A table of band gaps for crystals of space group I-4m2 that contain nitrogen

The band gaps given below for 9 crystals of space group I-4m2 that contain nitrogen come from calculations with PBEsol in ABINIT. Unlike the other columns, the mean atomic mass comes straight from the chemical formula and was not calculated.

| crystal | band gap (eV) | mean atomic mass (u) |
|---|---|---|
| Ga3As2N | 0.0 | 62.2 |
| Al2InSbN2 | 0.0 | 53.1 |
| In3As2N | 0.0 | 84.7 |
| Al3As2N | 0.2 | 40.8 |
| AlGa2P2N | 0.6 | 40.4 |
| B3PN2 | 1.1 | 15.2 |
| Sc2InN3 | 1.9 | 41.1 |
| Sc3Ga5N8 | 2.1 | 37.2 |
| Ga3B2N5 | 2.9 | 30.1 |

There is a general tendency for the band gap to be smaller where the mean atomic mass is higher. Sc2InN3 and AlGa2P2N run against this tendency. Although the mean atomic mass of Sc2InN3 is higher, 41.1 u as against 40.4 u, its band gap (1.9 eV) is larger than that of AlGa2P2N (0.6 eV). The comparison of Sc3Ga5N8 and B3PN2 does not fit the tendency either, since Sc3Ga5N8 has the higher mean atomic mass, 37.2 u against 15.2 u, while its band gap is larger, 2.1 eV against 1.1 eV for B3PN2. Averaged over the 3 crystals that contain arsenic, the band gap is 0.1 eV, whereas the remaining crystals average 1.4 eV. Although the mean atomic mass is almost identical for Al3As2N (40.8 u) and Sc2InN3 (41.1 u), the band gap is 0.2 eV for the former and 1.9 eV for the latter.